Comparison of films that contain oxygen by ionisation energy, electron affinity and minimum direct gap

For 6 films that contain oxygen, the ionisation energy, electron affinity and minimum direct gap given below were calculated with PBEsol in SIESTA 5.4.2. The calculations rest on structures relaxed earlier with HSE06.

| crystal | crystal structure | film | ionisation energy (eV) | electron affinity (eV) | minimum direct gap (eV) |
|---|---|---|---|---|---|
| TiZnO3(10-11) | R-3 | 16.7 Å | 6.65 | 3.655 | 3.039 |
| LaNbO4(101) | I4_1/a | 4.9 Å | 6.50 | 2.079 | 4.428 |
| AlWO4(110) | C2/m | 4.8 Å | 4.92 | 3.930 | 0.993 |
| Sr3Al2O6(101) | I4/mmm | 3.7 Å | 4.72 | 1.859 | 3.136 |
| SrSnO3(001) | Pnma | 5.7 Å | 4.61 | 2.565 | 2.048 |
| LaZnPO(100) | P4/nmm | 12.0 Å | 3.75 | 2.583 | 1.168 |

The smallest minimum direct gap, 0.993 eV, belongs to AlWO4(110), and the largest, 4.428 eV, to LaNbO4(101). The minimum direct gap broadly decreases as the electron affinity increases across the table. Compared with SrSnO3(001), TiZnO3(10-11) has a larger electron affinity (3.655 eV against 2.565 eV) but a larger minimum direct gap (3.039 eV against 2.048 eV), contrary to the trend.